# The ionisation energy, electron affinity and minimum direct gap of films that contain arsenic from calculations

We use GPAW with WC to calculate the ionisation energy, electron affinity and minimum direct gap of 18 films that contain arsenic. The table shows the results. We first relax all structures with PBEsol and then carry out the calculations on them.

\begin{tabular}{lrrrrr}
\hline
crystal & crystal structure & film & ionisation energy (eV) & electron affinity (eV) & minimum direct gap (eV) \\
\hline
InAs(10-10) & wurtzite & 14.9 Å & 4.85 & 4.45 & 0.39 \\
SrCd2SbAs(11-20) & – & 9 Å, As at the surface & 3.76 & 3.31 & 0.45 \\
In2AsN(11-20) & R3m & 7.7 Å & 4.74 & 4.38 & 0.53 \\
In3SbAsP(010) & Imm2 & 10.9 Å & 4.58 & 4.04 & 0.55 \\
Ga4SbAsN2(11-20) & – & 7 Å, Sb at the surface & 4.64 & 4.07 & 0.58 \\
Ga2AsN(11-20) & – & 7 Å, As at the surface & 4.93 & 4.30 & 0.65 \\
Ga4AsPN2(11-20) & – & 7 Å, P at the surface & 5.09 & 4.44 & 0.68 \\
Ga3As2P(100) & Pmn2\_1 & 5.9 Å & 5.15 & 4.93 & 0.78 \\
Ga3SbAsP(010) & Imm2 & 4.1 Å & 4.66 & 3.75 & 0.91 \\
GaInAsP(010) & Pm & 18.3 Å & 5.01 & 4.10 & 0.91 \\
GaBSbAs(11-20) & R3m & 7.7 Å & 4.88 & 4.32 & 0.94 \\
Cd2AsCl(11-20) & P3m1 & 6.6 Å & 5.31 & 4.31 & 0.99 \\
Ga3InSbAs3(010) & Cm & 8.3 Å & 4.90 & 3.98 & 1.06 \\
GaIn2As2P(010) & Cm & 8.3 Å & 4.99 & 3.78 & 1.22 \\
B3AsP2(110) & – & 10 Å, As at the surface & 5.21 & 4.78 & 1.58 \\
AlAs(10-10) & wurtzite & 17.4 Å & 5.34 & 3.87 & 1.59 \\
Al2Ga3AsP4(010) & Cm & 3.9 Å & 5.69 & 3.81 & 2.05 \\
AgAsO2(001) & C2 & 12.6 Å & 5.17 & 2.93 & 2.33 \\
\hline
\end{tabular}

- At 2.33 eV, the minimum direct gap of AgAsO2(001) is the largest minimum direct gap in the table. The smallest minimum direct gap belongs to InAs(10-10), with 0.39 eV.
- Crystals with a higher ionisation energy tend to have a larger minimum direct gap as well.
- Compared with Ga3InSbAs3(010), Ga3As2P(100) goes against the trend. It has a higher ionisation energy, 5.15 eV instead of 4.90 eV, and still its minimum direct gap of 0.78 eV is smaller than the 1.06 eV of Ga3InSbAs3(010).
- The same happens with Ga4AsPN2(11-20) and GaBSbAs(11-20). Ga4AsPN2(11-20) has the higher ionisation energy, at 5.09 eV compared with 4.88 eV for GaBSbAs(11-20), but its minimum direct gap is smaller, at 0.68 eV against 0.94 eV.
- With an ionisation energy of 5.15 eV for Ga3As2P(100) and 5.21 eV for B3AsP2(110), the two crystals are almost equal in this respect, yet the minimum direct gap is 0.78 eV for Ga3As2P(100) and 1.58 eV for B3AsP2(110).
- Taking the 4 crystals that contain nitrogen as one group, we obtain a mean minimum direct gap of 0.61 eV. The other crystals give 1.12 eV.